The surface energy and mean nearest-neighbour distance of 9 films with (10-10) faces were calculated with UPET 0.3.1 at the PET-MAD-S 1.6 level and are collected in the table.

| crystal | crystal structure | film | surface energy (J/m²) | mean nearest-neighbour distance (Å) |
|---|---|---|---|---|
| TiNbC2(10-10) | R-3m | 5.4 Å | 3.89 | 2.01 |
| VWN2(10-10) | P-3m1 | 9.7 Å | 2.19 | 2.04 |
| MnCu(10-10) | R-3m | 3.5 Å | 2.45 | 2.27 |
| TiNbAl2Ru4(10-10) | R-3m | 5.0 Å | 3.06 | 2.49 |
| CdSe(10-10) | wurtzite | 3.7 Å | 0.29 | 2.57 |
| PtAs(10-10) | NiAs type | 13.4 Å | 0.66 | 2.58 |
| In3Pd2(10-10) | P-3m1 | 12.0 Å | 1.23 | 2.70 |
| Al2In(10-10) | CdI2 type | 8.0 Å | 0.59 | 2.77 |
| PtPb(10-10) | NiAs type | 3.8 Å | 0.77 | 2.78 |

PtPb(10-10) has the largest mean nearest-neighbour distance in the table (2.78 Å), and TiNbC2(10-10) the smallest mean nearest-neighbour distance (2.01 Å). In most cases a crystal with a higher surface energy has a smaller mean nearest-neighbour distance. One exception is PtPb(10-10), whose surface energy of 0.77 J/m² is higher than the 0.29 J/m² of CdSe(10-10), whilst its mean nearest-neighbour distance, 2.78 Å, is larger than 2.57 Å.